## A table of minimum direct gap, lattice parameter a and formation energy for crystals of space group P-3m1 that contain bismuth

For this part of the report we calculated the minimum direct gap, lattice parameter a and formation energy of 6 crystals of space group P-3m1 that contain bismuth using r2SCAN+D3(BJ) in VASP 6.6.1, and the results are collected in the table.

| crystal | minimum direct gap (eV) | a (Å) | formation energy (eV/atom) |
|---|---|---|---|
| Bi4P2Se3 | 0.51 | 4.110 | -0.19 |
| BaMg2Bi2 | 1.11 | 4.856 | -0.77 |
| Bi4As2Se3 | 0.51 | 4.170 | -0.23 |
| Bi4Sb2Se3 | 0.67 | 4.298 | -0.18 |
| SrMg2Bi2 | 1.14 | 4.790 | -0.74 |
| CaMg2Bi2 | 1.16 | 4.726 | -0.68 |

In general, the formation energy goes down as the lattice parameter a goes up, although not in every case. This does not hold for Bi4Sb2Se3 and Bi4P2Se3, though: the lattice parameter a of Bi4Sb2Se3 is larger (4.298 Å compared with 4.110 Å), yet its formation energy is higher than that of Bi4P2Se3 (-0.18 eV/atom compared with -0.19 eV/atom).

The largest lattice parameter a we found belongs to BaMg2Bi2, at 4.856 Å. The smallest belongs to Bi4P2Se3, at 4.110 Å. On average, the lattice parameter a is 4.193 Å for the 3 crystals that contain selenium and 4.791 Å for the rest.